The following 8 crystals that contain arsenic are shown with band gap, minimum optical phonon frequency and maximum zone-centre phonon frequency without LO shift. The calculations used LDA and were run in GPAW 26.7.0.

| crystal | band gap (eV) | min. optical phonon at Γ (cm⁻¹) | max. phonon at Γ, no LO shift (cm⁻¹) |
|---|---|---|---|
| AlTlAsP (P3m1) | 0.000 | 49.91 | 381.02 |
| GaInAs2 (P-4m2) | 0.000 | 59.01 | 250.21 |
| PtAs2 (C2/c) | 0.345 | 62.55 | 291.72 |
| Li2AuAs (Heusler) | 0.000 | 91.06 | 366.49 |
| WAs (I4_1md) | 0.000 | 104.07 | 283.56 |
| LiBeAs (P4/nmm) | 0.928 | 113.76 | 571.58 |
| InAsO4 (I4_1/a) | 1.653 | 124.81 | 799.36 |
| TiRhAs (half-Heusler) | 0.789 | 224.40 | 265.15 |

The band gap and the minimum optical phonon frequency tend to go together. A larger band gap usually comes with a higher minimum optical phonon frequency. Not every pair fits. For PtAs2 the band gap is 0.345 eV, for WAs it is 0.000 eV, so PtAs2 has the larger band gap. Its minimum optical phonon frequency, 62.55 cm⁻¹, is still lower than that of WAs, 104.07 cm⁻¹.

LDA usually gives band gaps smaller than the measured ones.